**Crystals that contain zinc: maximum zone-centre phonon frequency without LO shift, minimum optical phonon frequency, effective hole mass and formation energy**

For 10 crystals that contain zinc I give here the maximum zone-centre phonon frequency without LO shift, minimum optical phonon frequency, effective hole mass and formation energy. The values come from my own calculations with PBE+D3(BJ), run in GPAW.

```
crystal   structure  max. phonon at Γ, no LO shift (cm⁻¹)  min. optical phonon at Γ (cm⁻¹)  hole mass (mₑ)  formation energy (eV/atom)
Zn2AsI          R3m                                   263                               38            0.13                       -0.31
Zn2PI          P3m1                                   353                               44            0.25                       -0.35
Zn2PI           R3m                                   353                               46            0.23                       -0.36
ZnBeTeSe       P3m1                                   519                               58            0.33                       -0.50
ZnHgS2         P3m1                                   328                               35            0.22                       -0.53
ZnHgI4        P-4m2                                   198                               14            0.57                       -0.72
Zn2SeS        P-4m2                                   289                               75            0.31                       -0.76
ZnBeS2         P3m1                                   576                              108            0.56                       -0.96
ZnSnO2         I4mm                                   519                              147            0.55                       -1.32
ZnO        wurtzite                                   527                               87            0.43                       -1.43
```

Of the crystals listed, ZnHgI4 has the largest effective hole mass, 0.57 mₑ, and Zn2AsI the smallest, 0.13 mₑ. On the whole, the formation energy is lower where the effective hole mass is larger. ZnHgI4 has a larger effective hole mass than ZnO (0.57 mₑ against 0.43 mₑ), yet its formation energy is higher: -0.72 eV/atom against -1.43 eV/atom.